With CHGNet 0.3.0 in the chgnet package, we calculate the minimum optical phonon frequency and mean nearest-neighbour distance of 9 crystals of two elements and list them below. The mean atomic mass does not come from the calculations. It follows from the formula.

| crystal | structure | mean atomic mass (u) | min. optical phonon at Γ (cm⁻¹) | mean nearest-neighbour distance (Å) |
|---|---|---|---|---|
| YSn3 | Cu3Au type | 111.3 | -34 | 3.33 |
| InHg | WC type | 157.7 | 20 | 3.20 |
| Pt2Rh | CdI2 type | 164.4 | 44 | 2.76 |
| FePd3 | Cu3Au type | 93.8 | 93 | 2.74 |
| Al3Co | Cu3Au type | 35.0 | -75 | 2.69 |
| NiPt | P4/mmm | 126.9 | 115 | 2.64 |
| HfO2 | P4_2/nmc | 70.2 | -42 | 2.06 |
| SnO2 | P6_222 | 50.2 | -83 | 1.96 |
| TiO2 | P4_2/nmc | 26.6 | 134 | 1.88 |

The minimum optical phonon frequency is highest for TiO2 and lowest for SnO2: 134 cm⁻¹ against -83 cm⁻¹. Here the mean atomic mass gives no clear guide to the minimum optical phonon frequency.

We write imaginary phonon frequencies here with a minus sign. Any such entry indicates that this form of the structure is unstable.